Crystals of three elements: band gaps

Below are calculated band gaps for 13 crystals of three elements. Method: HSE06@PBE, program: GPAW 26.7.0. Structures: relaxed earlier with rev-vdW-DF2, then used as they were. Mean atomic mass comes from the formula alone, not from the calculations.

| crystal | mean atomic mass (u) | band gap (eV) |
|---|---|---|
| CdPbSe2 (Pmn2_1) | 119.39 | 0.37 |
| ZnSnTe2 (R3m) | 109.82 | 0.50 |
| CdSn5O6 (P4mm) | 66.83 | 0.68 |
| Y2Ge2O5 (P-3m1) | 44.79 | 1.43 |
| SnPb3O4 (I4mm) | 100.54 | 1.51 |
| PbSnS2 (P-1) | 97.51 | 1.60 |
| GeSn7O8 (Cm) | 64.47 | 2.12 |
| Cd3H4O5 (P-3m1) | 35.10 | 2.26 |
| B2CS (P3m1) | 16.42 | 2.38 |
| SnPb3O4 (Pm) | 100.54 | 2.45 |
| GaAlN2 (Pmma) | 31.18 | 2.60 |
| AlGa2N3 (Cmcm) | 34.74 | 2.95 |
| CdH2O2 (P-3m1) | 29.28 | 3.23 |

There is a rough inverse trend. A larger band gap usually comes with a lower mean atomic mass. This does not hold for SnPb3O4 (Pm) and Y2Ge2O5, though: the band gap of SnPb3O4 (Pm) is larger (2.45 eV compared with 1.43 eV), yet its mean atomic mass is higher than that of Y2Ge2O5 (100.54 u compared with 44.79 u). The largest band gap belongs to CdH2O2 (3.23 eV), the smallest to CdPbSe2 (0.37 eV).